# Net spin moments per atom for crystals of three elements

Calculations with PBE in CP2K supplied the net spin moments per atom shown here for 8 crystals of three elements. Relaxation of the structures had been done with PBEsol ahead of these runs. Only the formula is needed for the mean atomic mass, so it is not a result of the calculations.

| crystal | structure | net moment per atom (μB) | mean atomic mass (u) |
|---|---|---|---|
| TiVO4 | Pmc2_1 | 0.2 | 27.13 |
| CaMnO3 | I4/mcm | 0.0 | 28.60 |
| MnAs2O6 | P-31m | 0.6 | 33.42 |
| Nb2MnO6 | P4_2/mnm | 0.6 | 37.42 |
| TaVO4 | Cmc2_1 | 0.3 | 49.31 |
| MnAlNi2 | P4/mmm | 1.1 | 49.83 |
| MnWO4 | P2/c | 0.8 | 50.46 |
| Fe2CoRh | Heusler | 2.2 | 68.38 |

Among all entries, Fe2CoRh shows the largest net spin moment per atom (2.2 μB) and CaMnO3 the smallest (0.0 μB). Crystals with a larger net spin moment per atom mostly have a higher mean atomic mass as well, though not without exceptions. MnAs2O6 and TaVO4 run against this tendency: MnAs2O6 has the larger net spin moment per atom of the two (0.6 μB against 0.3 μB), yet its mean atomic mass is lower (33.42 u against 49.31 u).